### Crystals of the CdI2 type, calculated density and lattice parameter a

The 13 crystals of the CdI2 type in the table come with their density and lattice parameter a. These are vdW-DF-C09 results from SIESTA.

```json
[
  {"crystal": "PtO2", "density (g/cm³)": 11.333, "a (Å)": 3.14},
  {"crystal": "NbS2", "density (g/cm³)": 4.724, "a (Å)": 3.33},
  {"crystal": "TaS2", "density (g/cm³)": 7.357, "a (Å)": 3.33},
  {"crystal": "HfS2", "density (g/cm³)": 6.303, "a (Å)": 3.59},
  {"crystal": "ZrS2", "density (g/cm³)": 3.955, "a (Å)": 3.63},
  {"crystal": "VTe2", "density (g/cm³)": 6.813, "a (Å)": 3.64},
  {"crystal": "GeSe2", "density (g/cm³)": 5.753, "a (Å)": 3.66},
  {"crystal": "NbTe2", "density (g/cm³)": 7.319, "a (Å)": 3.68},
  {"crystal": "HfSe2", "density (g/cm³)": 7.641, "a (Å)": 3.73},
  {"crystal": "CoTe2", "density (g/cm³)": 7.778, "a (Å)": 3.75},
  {"crystal": "PtSe2", "density (g/cm³)": 9.518, "a (Å)": 3.76},
  {"crystal": "SiTe2", "density (g/cm³)": 5.665, "a (Å)": 3.80},
  {"crystal": "SnSe2", "density (g/cm³)": 6.020, "a (Å)": 3.88}
]
```

The lattice parameter a ranges from 3.14 Å for PtO2 to 3.88 Å for SnSe2. We see no clear pattern between density and lattice parameter a in this set. The 4 crystals that contain selenium have a mean lattice parameter a of 3.76 Å. The others average 3.54 Å.